### Results for crystals that contain calcium, volume per atom, formation energy and band gap

For 14 crystals that contain calcium, volume per atom, formation energy and band gap were computed with PBE, using VASP 6.6.1, and are collected below. The mean atomic mass is not a calculated result but follows directly from the formula.

| crystal | volume per atom (Å³) | formation energy (eV/atom) | band gap (eV) | mean atomic mass (u) |
|---|---|---|---|---|
| CaZnF4 (I4_1/a) | 13.391 | -3.111 | 5.1 | 30.24 |
| Ca2SiCO6 (R32) | 13.580 | -2.502 | 3.8 | 21.62 |
| CaCdC2O6 (P2_1/c) | 12.682 | -1.825 | 3.6 | 27.25 |
| Ca2TiSnO6 (R3m) | 12.761 | -2.596 | 3.0 | 34.27 |
| Ca2HfTeO6 (C2/m) | 13.764 | -2.553 | 2.2 | 48.22 |
| BaSrCaMgSn2O8 (P3m1) | 15.567 | -2.200 | 2.0 | 46.77 |
| CaZnCd2O4 (P1) | 15.968 | -1.555 | 0.7 | 49.28 |
| CaCu2 (I4/mmm) | 18.585 | -0.014 | 0.0 | 55.72 |
| Ca4ZnBi (P4mm) | 32.839 | -0.408 | 0.0 | 72.45 |
| CaLi4CdGe2 (R-3m) | 17.957 | -0.324 | 0.0 | 40.69 |
| BaCaBi2Sb2 (Cm) | 35.754 | -0.515 | 0.0 | 139.81 |
| Ca9GeSn2O3 (P-3m1) | 22.312 | -1.608 | 0.0 | 47.92 |
| SrCaFe4As4 (Cmmm) | 17.473 | -0.527 | 0.0 | 65.08 |
| Ca2SnPb3Sb2 (P-4m2) | 29.228 | -0.366 | 0.0 | 133.00 |

On the whole, band gap and volume per atom move in opposite directions. Where the band gap is larger, the volume per atom is mostly smaller. Compared with CaCdC2O6, CaZnF4 has a larger band gap, 5.1 eV against 3.6 eV, and nevertheless a larger volume per atom, 13.391 Å³ against 12.682 Å³. A further pair goes against the trend as well. Compared with Ca2TiSnO6, Ca2SiCO6 has the larger band gap, 3.8 eV against 3.0 eV, but its volume per atom, at 13.580 Å³, is larger than the 12.761 Å³ of Ca2TiSnO6. Those that contain oxygen, 7 in number, average a volume per atom of 15.233 Å³. For the other crystals the mean is 23.604 Å³. With PBE, calculated band gaps tend to come out smaller than measured values. Usually PBE slightly overestimates volumes compared with measurement, so the densities come out slightly low.